Films that contain gallium and their calculated surface energy, mean nearest-neighbour distance, density of states near the Fermi level and work function

Listed here are 10 films that contain gallium with their surface energy, mean nearest-neighbour distance, density of states near the Fermi level and work function, calculated at the r2SCAN level using the unnamed plane-wave code.

| crystal | crystal structure | film | surface energy (J/m²) | mean nearest-neighbour distance (Å) | DOS within 0.2 eV of the Fermi level (states/eV per atom) | work function (eV) |
|---|---|---|---|---|---|---|
| GaCoCuAs(010) | Pmn2_1 | 5.8 Å | 1.695 | 2.3860 | 0.7 | 4.58 |
| ScAl2GaP4(110) | P4/mmm | 5.2 Å | 0.505 | 2.4498 | 0.2 | 4.76 |
| GaFe3(311) | Cu3Au type | 6.5 Å | 2.293 | 2.4775 | 0.7 | 4.38 |
| ZnGaCuIr(100) | I-4m2 | 9.5 Å | 1.603 | 2.5357 | 0.3 | 4.53 |
| ThGa4Co(110) | Cmcm | 11.9 Å | 1.389 | 2.5361 | 0.5 | 3.69 |
| Ga3Pt2(0001) | P-3m1 | 21.0 Å | 1.211 | 2.5418 | 0.2 | 4.50 |
| ZnGaAu(10-10) | P-62m | 18.8 Å | 0.922 | 2.6374 | 0.3 | 4.68 |
| Sc2Ta2GaAs(110) | F222 | 4.5 Å | 1.687 | 2.7041 | 0.7 | 3.83 |
| Sc4GaPt3(11-20) | R-3m | 9.3 Å | 1.248 | 2.7263 | 0.6 | 3.66 |
| Th2Ga(101) | I4/mcm | 9.1 Å | 1.263 | 3.0501 | 1.1 | 3.13 |

A larger mean nearest-neighbour distance usually goes with a smaller work function in this table. The tendency does not hold for ZnGaAu(10-10) and GaFe3(311). The mean nearest-neighbour distance is 2.6374 Å for ZnGaAu(10-10) and 2.4775 Å for GaFe3(311), so it is larger for ZnGaAu(10-10), whereas the work function of ZnGaAu(10-10) (4.68 eV) is larger than that of GaFe3(311) (4.38 eV). Among these crystals, the work function reaches its maximum of 4.76 eV for ScAl2GaP4(110) and its minimum of 3.13 eV for Th2Ga(101). A similar mean nearest-neighbour distance need not mean a similar work function. ThGa4Co(110) and Ga3Pt2(0001) have mean nearest-neighbour distances of 2.5361 Å and 2.5418 Å, but work functions of 3.69 eV and 4.50 eV.